# Computed volume per atom, minimum optical phonon frequency and maximum zone-centre phonon frequency without LO shift across crystals of space group Immm

This table gives the volume per atom, minimum optical phonon frequency and maximum zone-centre phonon frequency without LO shift of 14 crystals of space group Immm as calculated with SevenNet-l3i5 in SevenNet.

```
crystal,volume per atom (Å³),min. optical phonon at Γ (cm⁻¹),"max. phonon at Γ, no LO shift (cm⁻¹)"
BiSbTe3,33.6,12,122.34
Pb5Se4S,29.5,-39,174.49
KNa2Cl3,26.3,63,190.11
Co2Ni3Si10,13.0,72,418.28
Co3Ni2Si10,12.9,77,430.21
Ti2TaN3,10.0,86,516.73
Ti2NbN3,10.1,116,542.06
Ta2NbV2C5,10.6,90,670.06
Hf3WO8,12.7,64,722.12
Zr3HfO8,13.2,85,752.24
HfMo3O8,12.3,-112,755.63
Zr3GeO8,12.4,84,761.48
CsO,27.7,58,792.48
YCr2B6,9.2,142,975.36
```

Crystals with a larger volume per atom tend to have a lower minimum optical phonon frequency. Compare Zr3HfO8 with HfMo3O8: although Zr3HfO8 has the larger volume per atom, 13.2 Å³ as opposed to 12.3 Å³, its minimum optical phonon frequency (85 cm⁻¹) is higher than that of HfMo3O8 (-112 cm⁻¹). HfMo3O8 and Zr3GeO8 sit almost level in volume per atom (12.3 Å³ and 12.4 Å³), while their minimum optical phonon frequency values, -112 cm⁻¹ and 84 cm⁻¹, are well apart. In the phonon table, negative frequencies stand for imaginary ones. An imaginary frequency means that the structure is not stable in this form.